# Calculated formation energy, maximum atomic spin moment and band gap on the k-point mesh for crystals that contain iron

Here you find calculated formation energy, maximum atomic spin moment and band gap on the k-point mesh for 10 crystals that contain iron. The method is PBE+U, and the program is VASP. Zero stands for any gap under 0.1 eV.

\begin{tabular}{lrrr}
\hline
crystal & formation energy (eV/atom) & max. spin moment of an atom (μB) & gap on the k-point mesh (eV) \\
\hline
EuMn2Fe2Ge2 (Pmn2\_1) & -0.133 & 6.68 & 0.00 \\
MnFeSiO4 (P2\_12\_12\_1) & -2.441 & 4.62 & 2.61 \\
KFe2O3 (C2/m) & -1.571 & 4.27 & 0.00 \\
LiZrFeO4 (Imma) & -2.729 & 4.27 & 2.29 \\
Rb2KFe3O6 (P-1) & -1.646 & 4.21 & 1.75 \\
SrAlFeO4 (C2) & -2.792 & 4.15 & 3.39 \\
Rb2Fe3GeF12 (C2/m) & -2.789 & 3.78 & 2.57 \\
FeRh3O6 (Cmmm) & -1.257 & 3.71 & 0.00 \\
Nb6FePb2O18 (R3) & -2.716 & 3.70 & 2.38 \\
RbKFeO2 (P2\_12\_12\_1) & -1.474 & 3.67 & 1.49 \\
\hline
\end{tabular}

Knowing the maximum atomic spin moment of a crystal in this table does not help you guess its formation energy.